Computed maximum lasting d-shell moment and maximum instantaneous d-shell moment of crystals that contain germanium

This file holds maximum lasting d-shell moment and maximum instantaneous d-shell moment for 19 crystals that contain germanium. The values come from PBEsol+DMFT calculations run in w2dynamics. The crystal structures were relaxed with r2SCAN before these calculations. The DMFT results are for the paramagnetic state at 600 K. Unlike the other values, the mean atomic mass does not come from the calculations. It is fixed by the formula.

\begin{tabular}{lrrrr}
\hline
crystal & structure & max. lasting moment of a d shell (μB) & max. instantaneous moment of a d shell (μB) & mean atomic mass (u) \\
\hline
Mn3Ge & Cu3Au type & 2.826 & 3.2 & 59 \\
FeCoRuGe & P3m1 & 2.723 & 2.9 & 72 \\
FeCoRuGe & R-3m & 2.704 & 2.9 & 72 \\
FeCo3Ge & Cmcm & 2.518 & 2.7 & 61 \\
Fe4Co2SiGe & P-4m2 & 2.479 & 2.7 & 55 \\
Mn2SiGe & P2\_1 & 1.165 & 2.2 & 53 \\
Fe4SiGe3 & R3 & 0.678 & 1.8 & 59 \\
TiCoGe & P-62m & 0.291 & 1.6 & 60 \\
HfTiGe & P4/nmm & 0.233 & 1.6 & 100 \\
AlCoGe & Imma & 0.125 & 1.3 & 53 \\
Ti2SiGe & Cmmm & 0.108 & 1.6 & 49 \\
Ni3Ge & Cu3Au type & 0.082 & 1.0 & 62 \\
NbGe2 & I4/mmm & 0.076 & 1.7 & 79 \\
NiSiGe & P4/mmm & 0.049 & 1.0 & 53 \\
TaRuGe & P-6m2 & 0.041 & 1.5 & 118 \\
HfTiGe2O8 & I-4 & 0.036 & 1.1 & 42 \\
SrRhGe3 & I4mm & 0.035 & 1.1 & 82 \\
ScRhGe & P-62m & 0.025 & 1.2 & 73 \\
TiGeN2O & Cc & 0.016 & 1.3 & 33 \\
\hline
\end{tabular}

The largest maximum lasting d-shell moment belongs to Mn3Ge (2.826 μB). The smallest maximum lasting d-shell moment belongs to TiGeN2O (0.016 μB). Sorting by maximum instantaneous d-shell moment roughly sorts by maximum lasting d-shell moment too. Crystals with a larger maximum instantaneous d-shell moment mostly have a larger maximum lasting d-shell moment.

Compare TiGeN2O and Ni3Ge. TiGeN2O has the larger maximum instantaneous d-shell moment, 1.3 μB against 1.0 μB. But its maximum lasting d-shell moment is smaller, 0.016 μB against 0.082 μB. The 5 crystals that contain iron have a mean maximum lasting d-shell moment of 2.220 μB. The others have a mean of 0.365 μB. Some of these crystals exist only on paper. The calculations do not show which ones can be made.